### Gap between filled and empty levels, outward shift of the neighbours, maximum shift of a host atom and defect formation energy for a set of point defects in crystals that contain sulfur

Here we look at 11 point defects in crystals that contain sulfur. Their gap between filled and empty levels, outward shift of the neighbours, maximum shift of a host atom and defect formation energy were calculated in VASP with r2SCAN+rVV10, and the table below shows the results.

```json
[
  {"crystal": "W2Te2SeS", "crystal structure": "P3m1", "defect": "S vacancy, cell of 23 atoms", "gap between filled and empty levels (eV)": 0.11, "mean outward shift of neighbours (Å)": -0.02, "max. shift of a host atom (Å)": 0.1, "defect formation energy (eV)": 4.19},
  {"crystal": "Mo4Te4Se3S", "crystal structure": "Pm", "defect": "Se vacancy (site 3 of 3), cell of 23 atoms", "gap between filled and empty levels (eV)": 0.00, "mean outward shift of neighbours (Å)": -0.03, "max. shift of a host atom (Å)": 0.1, "defect formation energy (eV)": 3.42},
  {"crystal": "WSeS", "crystal structure": "P6_3mc", "defect": "Se vacancy, cell of 23 atoms", "gap between filled and empty levels (eV)": 0.49, "mean outward shift of neighbours (Å)": -0.06, "max. shift of a host atom (Å)": 0.1, "defect formation energy (eV)": 3.03},
  {"crystal": "Mo2TeSe2S", "crystal structure": "P3m1", "defect": "Te vacancy, cell of 23 atoms", "gap between filled and empty levels (eV)": 0.52, "mean outward shift of neighbours (Å)": -0.08, "max. shift of a host atom (Å)": 0.1, "defect formation energy (eV)": 2.01},
  {"crystal": "ZrPtTeS3", "crystal structure": "P3m1", "defect": "Te vacancy, cell of 23 atoms", "gap between filled and empty levels (eV)": 0.06, "mean outward shift of neighbours (Å)": 0.01, "max. shift of a host atom (Å)": 0.1, "defect formation energy (eV)": 1.94},
  {"crystal": "MgSnTeS", "crystal structure": "R3m", "defect": "S-on-Te antisite, cell of 28 atoms", "gap between filled and empty levels (eV)": 0.43, "mean outward shift of neighbours (Å)": -0.07, "max. shift of a host atom (Å)": 0.1, "defect formation energy (eV)": -0.69},
  {"crystal": "WTeS", "crystal structure": "P-6m2", "defect": "W-on-Te antisite (site 2 of 2), cell of 36 atoms", "gap between filled and empty levels (eV)": 0.00, "mean outward shift of neighbours (Å)": -0.17, "max. shift of a host atom (Å)": 0.2, "defect formation energy (eV)": 4.00},
  {"crystal": "Mo4Te3Se3S2", "crystal structure": "P3m1", "defect": "S vacancy (site 2 of 2), cell of 35 atoms", "gap between filled and empty levels (eV)": 0.00, "mean outward shift of neighbours (Å)": 0.08, "max. shift of a host atom (Å)": 0.2, "defect formation energy (eV)": 3.66},
  {"crystal": "Mo4Te6SeS", "crystal structure": "P3m1", "defect": "S-on-Mo antisite (site 4 of 4), cell of 36 atoms", "gap between filled and empty levels (eV)": 0.00, "mean outward shift of neighbours (Å)": 0.15, "max. shift of a host atom (Å)": 0.3, "defect formation energy (eV)": 4.51},
  {"crystal": "PdSeS", "crystal structure": "Pca2_1", "defect": "S vacancy, cell of 23 atoms", "gap between filled and empty levels (eV)": 0.00, "mean outward shift of neighbours (Å)": -0.15, "max. shift of a host atom (Å)": 0.5, "defect formation energy (eV)": 2.07},
  {"crystal": "ZrSnS4", "crystal structure": "P2/m", "defect": "Sn-on-S antisite (next to 2 Sn and 1 Zr), cell of 24 atoms", "gap between filled and empty levels (eV)": 0.02, "mean outward shift of neighbours (Å)": 0.07, "max. shift of a host atom (Å)": 0.6, "defect formation energy (eV)": 1.46}
]
```

Knowing the outward shift of the neighbours of a crystal here tells you little about its defect formation energy, since the two show no clear connection. The outward shift of the neighbours ranges from -0.17 Å for the W-on-Te antisite in WTeS up to 0.15 Å for the S-on-Mo antisite in Mo4Te6SeS. We treat every defect as neutral and compute its energy for atoms exchanged with the pure elements.